**Computed band gap and surface energy for a set of films that contain oxygen**

The following table gives the band gap and surface energy of 10 films that contain oxygen, as calculated in the unnamed code with r2SCAN+D3(BJ)-ATM.

```json
[
  {"crystal": "LaTiO3(100)", "crystal structure": "Pnma", "film": "11.2 Å", "band gap (eV)": 0.0, "surface energy (J/m²)": 1.46},
  {"crystal": "TaAlO4(001)", "crystal structure": "C2/m", "film": "12.3 Å", "band gap (eV)": 4.4, "surface energy (J/m²)": 1.06},
  {"crystal": "La2O3(0001)", "crystal structure": "P-3m1", "film": "6.2 Å", "band gap (eV)": 4.4, "surface energy (J/m²)": 0.93},
  {"crystal": "In2O3(010)", "crystal structure": "Pbcn", "film": "11.0 Å", "band gap (eV)": 0.8, "surface energy (J/m²)": 1.73},
  {"crystal": "KCaCO3F(11-20)", "crystal structure": "P-6m2", "film": "12.9 Å", "band gap (eV)": 4.7, "surface energy (J/m²)": 0.62},
  {"crystal": "TiO2(101)", "crystal structure": "I4_1/amd", "film": "14.0 Å", "band gap (eV)": 2.8, "surface energy (J/m²)": 0.82},
  {"crystal": "Mg4VO5(001)", "crystal structure": "I4/m", "film": "8.5 Å", "band gap (eV)": 0.4, "surface energy (J/m²)": 1.34},
  {"crystal": "GaCuO2(10-10)", "crystal structure": "P6_3/mmc", "film": "10.5 Å", "band gap (eV)": 1.0, "surface energy (J/m²)": 1.05},
  {"crystal": "IrO2(110)", "crystal structure": "Pa-3", "film": "6.9 Å", "band gap (eV)": 0.0, "surface energy (J/m²)": 2.43},
  {"crystal": "HfO2(100)", "crystal structure": "P4_2/nmc", "film": "9.0 Å", "band gap (eV)": 3.7, "surface energy (J/m²)": 1.88}
]
```

In most cases, a larger band gap goes together with a lower surface energy. Compare HfO2(100) and Mg4VO5(001): the band gap is larger for HfO2(100) (3.7 eV as opposed to 0.4 eV), yet the surface energy of HfO2(100) is higher, at 1.88 J/m² against 1.34 J/m². Another exception is TaAlO4(001) compared with TiO2(101). The band gap of TaAlO4(001) is larger, at 4.4 eV versus 2.8 eV, but its surface energy (1.06 J/m²) is higher than that of TiO2(101) (0.82 J/m²).